# Computed lattice parameter c, mean nearest-neighbour distance and band gap for a set of crystals with the wurtzite structure

The lattice parameter c, mean nearest-neighbour distance and band gap in this table belong to 14 crystals with the wurtzite structure and result from calculations with LAK in VASP 6.6.1. You do not need a calculation for the mean atomic mass, since the formula already gives it.

```
crystal  c (Å)  mean nearest-neighbour distance (Å)  band gap (eV)  mean atomic mass (u)
InSb      7.79                                2.900           0.00                 118.3
MgTe      7.54                                2.823           3.22                  76.0
GeSn      7.28                                2.707           0.00                  95.7
SiSn      7.09                                2.638           0.74                  73.4
MgSe      6.86                                2.582           3.73                  51.6
ZnSe      6.67                                2.488           2.17                  72.2
SiGe      6.51                                2.421           1.06                  50.4
MgS       6.48                                2.449           4.59                  28.2
ZnS       6.34                                2.364           3.06                  48.7
InC       6.13                                2.238           0.00                  63.4
SnC       5.89                                2.204           1.39                  65.4
CdO       5.82                                2.230           0.28                  64.2
SiC       5.06                                1.887           3.18                  20.0
AlN       5.00                                1.893           5.36                  20.5
```

The lattice parameter c ranges from 5.00 Å for AlN up to 7.79 Å for InSb. As the lattice parameter c rises, the mean nearest-neighbour distance tends to rise too. SiGe and MgS go against the tendency. The lattice parameter c of SiGe is larger (6.51 Å, compared with 6.48 Å), and still its mean nearest-neighbour distance is smaller: 2.421 Å compared with 2.449 Å. Go down the group in MgS 6.48 Å, MgSe 6.86 Å, MgTe 7.54 Å, and the lattice parameter c increases each time. Split the table into the 3 crystals that contain carbon and the rest. The mean lattice parameter c is 5.69 Å in the first group and 6.67 Å in the second.